We report the band gap, effective hole mass and volume per atom of 8 crystals of four elements. All values were computed with PBE+D3(BJ) in ABINIT.

| crystal | band gap (eV) | hole mass (mₑ) | volume per atom (Å³) |
|---|---|---|---|
| Al4Te2SeS (Cm) | 0.77 | 0.39 | 26.68 |
| Bi4BrCl3O4 (I4mm) | 2.45 | 1.45 | 19.35 |
| Ga4Te2SeS (Cm) | 0.54 | 0.23 | 26.47 |
| CdSiCS (P3m1) | 0.58 | 0.43 | 15.43 |
| Ga4TeSe2S (R3m) | 0.37 | 0.27 | 24.96 |
| AlGaSbP (Pmm2) | 0.30 | 0.16 | 24.28 |
| Bi4Br3ClO4 (I4mm) | 2.23 | 1.12 | 20.52 |
| MgAl2SiO6 (P-3m1) | 1.46 | 1.28 | 10.16 |

A larger effective hole mass usually goes with a larger band gap in this set. The trend does not hold for CdSiCS and Al4Te2SeS. CdSiCS has an effective hole mass of 0.43 mₑ, which is larger than the 0.39 mₑ of Al4Te2SeS. Its band gap of 0.58 eV is still smaller than the 0.77 eV of Al4Te2SeS. The 3 crystals that contain oxygen have a mean effective hole mass of 1.28 mₑ. The remaining crystals average 0.30 mₑ. The effective hole mass spans from 0.16 mₑ for AlGaSbP to 1.45 mₑ for Bi4BrCl3O4.